Point defects in crystals that contain silicon: distance to the site's neighbours and change in volume per atom

For this report, the distance to the site's neighbours and change in volume per atom of 7 point defects in crystals that contain silicon were calculated with PBEsol using VASP, and the results are collected in the following table.

| crystal | crystal structure | defect | mean distance to neighbours (Å) | change in volume (%) |
|---|---|---|---|---|
| SnSiO4 | P2_1 | Ta-doped, cell of 24 atoms | 1.96 | 10.44 |
| SiO2 | rutile | 12.5% F | 2.00 | 10.93 |
| SiGe4SnN8 | C2/m | 6.25% C | 2.03 | 0.90 |
| CoSi | CsCl type | 12.5% Pt | 2.51 | 4.97 |
| Co3Pt5Si7Ge | Pm | 14.3% Al | 2.55 | 1.03 |
| Co4Si3Ge | R3 | 12.5% Pt | 2.62 | 4.00 |
| ZrHfSi2 | Pmc2_1 | 12.5% W | 2.69 | -1.28 |

In most cases, the crystals with a larger change in volume per atom are the ones whose distance to the site's neighbours is smaller, so the two properties tend to change in opposite directions. Co4Si3Ge with 12.5% Pt does not follow this trend, however: its change in volume per atom is larger than that of SiGe4SnN8 with 6.25% C (4.00 % against 0.90 %), yet its distance to the site's neighbours, 2.62 Å, is larger than the 2.03 Å of SiGe4SnN8 with 6.25% C. Of all the crystals in the table, ZrHfSi2 with 12.5% W has the largest distance to the site's neighbours at 2.69 Å, while Ta-doped SnSiO4 has the smallest distance to the site's neighbours at 1.96 Å.